**Densities of crystals that contain silver**

Here we look at 11 crystals that contain silver. Their densities were calculated in CP2K 2026.2 with rev-vdW-DF2, and the table below shows the results. The mean atomic mass is included for comparison. It follows from the formula rather than from any calculation.

```
crystal,structure,mean atomic mass (u),density (g/cm³)
AgPt,P4/mmm,151.5,15.3
Ag3Au,P4/mmm,130.1,12.4
LuAgSi,P-62m,103.6,9.1
TaNbAg2O6,R3,58.6,7.9
ZnIn2Ag,Heusler,100.7,7.7
Al2Cu5Ag,R-3m,59.9,7.5
Ag2PtF6,P-3m1,58.3,7.3
NaAg4Sb2,R-3m,99.7,7.2
SrAg2Si2,I4/mmm,71.9,5.9
HfAg2MoF12,Cmmm,44.9,5.0
AgCl,zinc blende,71.7,4.4
```

The density is highest for AgPt, at 15.3 g/cm³, and lowest for AgCl, at 4.4 g/cm³. There is a general tendency in the table for the density to increase as the mean atomic mass increases. Not every pair follows the trend. Compare NaAg4Sb2 and TaNbAg2O6: the mean atomic mass is 99.7 u for NaAg4Sb2 and 58.6 u for TaNbAg2O6, while the density is 7.2 g/cm³ and 7.9 g/cm³, so here the density is lower for the crystal whose mean atomic mass is higher. Why is NaAg4Sb2 less dense than TaNbAg2O6 despite its heavier atoms? Its atoms each take up 23.1 Å³, whereas those of TaNbAg2O6 need only 12.3 Å³, and since density equals mean atomic mass over volume per atom, that is what decides the comparison.